In this table, 10 crystals that contain gallium appear with their formation energy, mean nearest-neighbour distance and density. None of the numbers were measured. All were calculated with MACE-MPA-0 in MACE 0.3.16.

| crystal | structure | formation energy (eV/atom) | mean nearest-neighbour distance (Å) | density (g/cm³) |
|---|---|---|---|---|
| YScGaN3 | Imm2 | -1.1252 | 2.2110 | 5.618 |
| ScGa3N4 | P-6m2 | -0.6368 | 2.0121 | 5.481 |
| AlGaIn4Sb6 | Pm | -0.1275 | 2.7594 | 5.251 |
| Ga3SbAs2 | I-4m2 | -0.2652 | 2.5337 | 5.180 |
| AlGa2In9As12 | Cm | -0.2623 | 2.6030 | 5.146 |
| ScGaCu2O4 | P-3m1 | -1.9669 | 1.9190 | 5.110 |
| Ga8As7P | Cm | -0.3610 | 2.4573 | 4.966 |
| Ga7InAs3P5 | Cm | -0.3744 | 2.4111 | 4.519 |
| Al2Ga2PN3 | Pm | -0.7034 | 1.9951 | 4.220 |
| Al2GaInP4 | P3m1 | -0.4520 | 2.4097 | 3.381 |

- At the top end of the mean nearest-neighbour distance range stands AlGaIn4Sb6 with 2.7594 Å. The bottom end is ScGaCu2O4 with 1.9190 Å.
- Across the table, a larger mean nearest-neighbour distance is mostly found in crystals whose formation energy is higher.
- Against this tendency, ScGa3N4 has a higher formation energy than YScGaN3 (-0.6368 eV/atom against -1.1252 eV/atom) but a smaller mean nearest-neighbour distance (2.0121 Å against 2.2110 Å).